# Computed mean nearest-neighbour distance, maximum atomic spin moment and density for crystals that contain platinum

The 7 crystals that contain platinum in the table were treated with PBE in VASP, and their mean nearest-neighbour distance, maximum atomic spin moment and density are given as calculated. The mean atomic mass is independent of the calculations, being determined by the formula.

| crystal | structure | mean nearest-neighbour distance (Å) | max. spin moment of an atom (μB) | density (g/cm³) | mean atomic mass (u) |
|---|---|---|---|---|---|
| Co3NiPdPt | Pmm2 | 2.5019 | 1.860 | 11.77 | 89.5 |
| MnFeCoPt | P4mm | 2.5269 | 3.515 | 11.49 | 91.2 |
| GdZn2AgPt2 | Imm2 | 2.7195 | 6.804 | 12.34 | 131.0 |
| MnNi2Pt | C2/m | 2.5908 | 3.419 | 11.80 | 91.9 |
| Fe2Co2NiPt | P4mm | 2.4573 | 2.815 | 11.02 | 80.6 |
| MnFePdPt5 | Amm2 | 2.7505 | 3.805 | 16.52 | 149.1 |
| Fe2CoNi2Pd2Pt | Pmmm | 2.5915 | 3.104 | 11.10 | 87.0 |

Ordered by mean atomic mass, the crystals fall roughly into the same order of mean nearest-neighbour distance. The trend does not hold for MnFeCoPt relative to Fe2CoNi2Pd2Pt. The mean atomic mass is higher for MnFeCoPt (91.2 u) than for Fe2CoNi2Pd2Pt (87.0 u), while the mean nearest-neighbour distance is smaller for MnFeCoPt (2.5269 Å) than for Fe2CoNi2Pd2Pt (2.5915 Å).